Calculated density of states near the Fermi level, density, Young's modulus and volume per atom, elemental crystals

Runs in VASP 6.6.1 with r2SCAN+rVV10 gave the density of states near the Fermi level, density, Young's modulus and volume per atom of the 7 elemental crystals listed in the table.

```json
[
  {"crystal": "Ti (fcc)", "DOS within 0.2 eV of the Fermi level (states/eV per atom)": 1.553, "density (g/cm³)": 4.6, "Young's modulus (GPa)": 106.22, "volume per atom (Å³)": 17.223},
  {"crystal": "Co (fcc)", "DOS within 0.2 eV of the Fermi level (states/eV per atom)": 0.647, "density (g/cm³)": 9.1, "Young's modulus (GPa)": 288.11, "volume per atom (Å³)": 10.711},
  {"crystal": "Mo (bcc)", "DOS within 0.2 eV of the Fermi level (states/eV per atom)": 0.566, "density (g/cm³)": 10.2, "Young's modulus (GPa)": 340.17, "volume per atom (Å³)": 15.608},
  {"crystal": "Os (hcp)", "DOS within 0.2 eV of the Fermi level (states/eV per atom)": 0.566, "density (g/cm³)": 22.6, "Young's modulus (GPa)": 693.03, "volume per atom (Å³)": 13.996},
  {"crystal": "Te (Pmma)", "DOS within 0.2 eV of the Fermi level (states/eV per atom)": 0.517, "density (g/cm³)": 6.6, "Young's modulus (GPa)": 22.28, "volume per atom (Å³)": 32.197},
  {"crystal": "Al (hcp)", "DOS within 0.2 eV of the Fermi level (states/eV per atom)": 0.380, "density (g/cm³)": 2.8, "Young's modulus (GPa)": 82.74, "volume per atom (Å³)": 15.913},
  {"crystal": "Pb (diamond)", "DOS within 0.2 eV of the Fermi level (states/eV per atom)": 0.242, "density (g/cm³)": 8.4, "Young's modulus (GPa)": 26.22, "volume per atom (Å³)": 40.903}
]
```

Os came out with the highest Young's modulus (693.03 GPa), while Te had the lowest Young's modulus (22.28 GPa). In most cases, a crystal with a higher Young's modulus showed a smaller volume per atom. One case ran the other way: Ti, with the higher Young's modulus (106.22 GPa against 82.74 GPa for Al), had a volume per atom of 17.223 Å³, larger than the 15.913 Å³ of Al.